The table lists the maximum gap near the Fermi level, distance to the site's neighbours and change in volume per atom of 12 niobium-doped crystals that contain oxygen, as calculated with PBEsol in VASP 6.6.1.

```
crystal    crystal structure                                                               defect  max. gap near the Fermi level (eV)  mean distance to neighbours (Å)  change in volume (%)
Ni3TeO6                   R3                                           Nb-doped, cell of 40 atoms                               0.241                            2.014                −1.048
HfWO5                   Pmma                                           Nb-doped, cell of 28 atoms                               0.623                            1.963                 1.295
BaTiO3                  Pmm2    Nb-doped, −3% biaxial strain in the (100) plane, cell of 40 atoms                               1.768                            1.982                 0.473
HfTi3O8                 Immm                                           Nb-doped, cell of 36 atoms                               2.139                            1.987                 1.182
Ba2ZrTiO6              Fm-3m                                           Nb-doped, cell of 40 atoms                               2.360                            1.994                 1.063
Sr2HfTiO6               I4/m                                           Nb-doped, cell of 40 atoms                               2.588                            1.997                −0.450
MgTa2O6             P4_2/mnm                                           Nb-doped, cell of 36 atoms                               2.738                            1.984                −0.068
ScTaO4                    Pc                                           Nb-doped, cell of 24 atoms                               2.803                            2.060                −0.015
ZrO2                  Pca2_1                                           Nb-doped, cell of 24 atoms                               3.144                            2.108                −0.928
LiTaO3                   R3c                                           Nb-doped, cell of 40 atoms                               3.618                            1.991                −0.033
HfO2                I4_1/amd  Nb-doped, −0.5% biaxial strain in the (001) plane, cell of 30 atoms                               3.733                            2.039                −0.462
K2WO4                   C2/m                                           Nb-doped, cell of 28 atoms                               4.306                            1.851                 0.911
```

Of all crystals in the table, Nb-doped Ni3TeO6 has the smallest change in volume per atom (−1.048 %) and Nb-doped HfWO5 the largest (1.295 %). When the crystals are compared by distance to the site's neighbours, those with the larger values are mostly found to have a smaller change in volume per atom. Nb-doped Ba2ZrTiO6 and Nb-doped MgTa2O6 go against this. Although the distance to the site's neighbours of Nb-doped Ba2ZrTiO6 (1.994 Å) is larger than that of Nb-doped MgTa2O6 (1.984 Å), a larger change in volume per atom is obtained for Nb-doped Ba2ZrTiO6: 1.063 % against −0.068 %. Although the distance to the site's neighbours is nearly the same for Nb-doped HfTi3O8 (1.987 Å) and Nb-doped Sr2HfTiO6 (1.997 Å), their change in volume per atom is not: 1.182 % for Nb-doped HfTi3O8, −0.450 % for Nb-doped Sr2HfTiO6.